Below are calculated density of states near the Fermi level and substitution energy for 11 selenium-doped crystals. The calculations used PBEsol and ran in Quantum ESPRESSO.

```
crystal,crystal structure,defect,DOS within 0.4 eV of the Fermi level (states/eV per atom),substitution energy (eV)
InN,rock salt,"Se-doped, cell of 32 atoms",0.053,1.37
AlGa3As2N2,P3m1,"Se-doped, cell of 32 atoms",0.128,-0.41
AlInSbN,R3m,"Se-doped, cell of 28 atoms",0.234,-1.56
SrHfSb2,R-3m,"Se-doped, cell of 28 atoms",0.279,-1.36
HfTaN2,P-6m2,"Se-doped, cell of 36 atoms",0.333,5.81
Ti2CN,P4/mmm,"Se-doped, cell of 32 atoms",0.347,2.86
TiMo3C2N2,P-3m1,"Se-doped, cell of 32 atoms",0.353,2.07
TiN,I4/mmm,"Se-doped, −0.75% biaxial strain in the (001) plane, cell of 32 atoms",0.396,5.97
NbMo3CN3,P3m1,"Se-doped, cell of 32 atoms",0.400,3.92
Ta2N,CdI2 type,"Se-doped, cell of 27 atoms",0.445,5.69
TaNbN,P3m1,"Se-doped, cell of 27 atoms",0.478,4.88
```

In most cases, the crystal with the higher density of states near the Fermi level also has the higher substitution energy. Se-doped NbMo3CN3 and Se-doped HfTaN2 go against the trend. The density of states near the Fermi level is 0.400 states/eV per atom for Se-doped NbMo3CN3 and 0.333 states/eV per atom for Se-doped HfTaN2. But the substitution energy is 3.92 eV for Se-doped NbMo3CN3 and 5.81 eV for Se-doped HfTaN2, so it is lower for Se-doped NbMo3CN3. Se-doped TaNbN breaks the pattern too when set beside Se-doped TiN. It has the higher density of states near the Fermi level of the two, 0.478 states/eV per atom against 0.396 states/eV per atom. Its substitution energy of 4.88 eV is still lower than the 5.97 eV found for Se-doped TiN. Se-doped TaNbN has the highest density of states near the Fermi level in the table, at 0.478 states/eV per atom. Se-doped InN has the lowest, at 0.053 states/eV per atom. These are neutral defects. The energies count atoms as coming from, or going to, the pure elements.